Calculations with LDA in VASP were performed for 14 crystals of two elements, and the resulting densities are collected in the table below. Unlike the other columns, the mean atomic mass was not calculated but derived from the formula.

| crystal | structure | mean atomic mass (u) | density (g/cm³) |
|---|---|---|---|
| IrOs | Imma | 191 | 22.94 |
| Pt3Tc | Cu3Au type | 171 | 19.55 |
| PdPt | Fd-3m | 151 | 17.29 |
| ZnRe2 | fluorite | 146 | 15.78 |
| W3N4 | Pm-3m | 87 | 13.94 |
| Hf2S | P6_3/mmc | 130 | 11.71 |
| V3Pt | Cu3Au type | 87 | 10.91 |
| LaBi | CsCl type | 174 | 9.40 |
| AsTe | P4/mmm | 101 | 7.60 |
| SnSe2 | CdI2 type | 92 | 6.23 |
| TaF3 | ReO3 type | 59 | 6.01 |
| VSi | rock salt | 40 | 4.76 |
| Si3Ge5 | Cmm2 | 56 | 4.40 |
| CaZn | rock salt | 53 | 3.34 |

IrOs is found to have the highest density in the table (22.94 g/cm³), while CaZn has the lowest (3.34 g/cm³). A higher mean atomic mass tends to go with a higher density in this table.

An exception is found in LaBi and ZnRe2: LaBi has the higher mean atomic mass of the two (174 u against 146 u), yet its density is lower than that of ZnRe2 (9.40 g/cm³ against 15.78 g/cm³). The lower density of LaBi compared with ZnRe2 results from the room taken up by its atoms: the volume per atom is 30.7 Å³ for LaBi against 15.4 Å³ for ZnRe2. The mean atomic mass of LaBi is in fact larger, but density is mass per volume, and the difference in volume is the greater effect. Pt3Tc (mean atomic mass 171 u, density 19.55 g/cm³) and LaBi (mean atomic mass 174 u, density 9.40 g/cm³) agree closely in the first property but not in the second. Taken together, the 3 crystals that contain platinum give a mean density of 15.92 g/cm³, the remaining ones a mean of 9.65 g/cm³.